Point defects in crystals that contain aluminium: maximum atomic spin moment and density of states near the Fermi level

Here are 7 point defects in crystals that contain aluminium, each with its maximum atomic spin moment and density of states near the Fermi level as calculated with r2SCAN in the unnamed code. Before the calculations, each structure was relaxed with PBEsol.

```
crystal   crystal structure                               defect  max. spin moment of an atom (μB)  DOS within 0.4 eV of the Fermi level (states/eV per atom)
Al3Cu2Ru               Pmma           Fe-doped, cell of 24 atoms                               3.1                                                      0.291
Al2CoAg              P4/mmm  Co-on-Ag antisite, cell of 32 atoms                               1.3                                                      0.295
Al4CoNi3              Im-3m           Sn-doped, cell of 32 atoms                               1.2                                                      0.363
Al5Ni3                 C2/m                             16.7% Fe                               2.3                                                      0.387
Mn3AlIr4              Im-3m           Ge-doped, cell of 32 atoms                               3.7                                                      0.459
Al2Ni3               P4/mmm           Pd-doped, cell of 40 atoms                               0.5                                                      0.593
AlCo                   C2/m  Co-on-Al antisite, cell of 36 atoms                               2.0                                                      0.606
```

The density of states near the Fermi level and the maximum atomic spin moment show no clear relation in this table.